For 8 crystals of the WC type, the density, Fermi velocity, formation energy and lattice parameter a below were calculated with PBE using GPAW. Compared with measurement, PBE usually gives slightly larger volumes and hence slightly lower densities.

| crystal | density (g/cm³) | mean Fermi velocity (×10⁵ m/s) | formation energy (eV/atom) | a (Å) |
|---|---|---|---|---|
| ZrN | 7.074 | 2.8 | -1.37 | 3.13 |
| NiAg | 9.618 | 2.9 | 0.29 | 2.73 |
| AgIr | 15.669 | 3.1 | 0.39 | 2.75 |
| HfGa | 10.462 | 3.9 | -0.25 | 3.13 |
| TaS | 11.398 | 6.3 | -0.70 | 3.27 |
| MgZn | 4.015 | 11.1 | -0.01 | 3.08 |
| NiAu | 14.259 | 2.5 | 0.23 | 2.80 |
| NiCu | 8.913 | 3.3 | 0.03 | 2.51 |

The largest lattice parameter a belongs to TaS (3.27 Å), the smallest lattice parameter a to NiCu (2.51 Å). Lattice parameter a and formation energy tend to run opposite ways: a larger lattice parameter a mostly means a lower formation energy. The tendency fails for AgIr compared with NiCu: lattice parameter a 2.75 Å against 2.51 Å, yet formation energy 0.39 eV/atom against 0.03 eV/atom, so its formation energy is higher despite its larger lattice parameter a.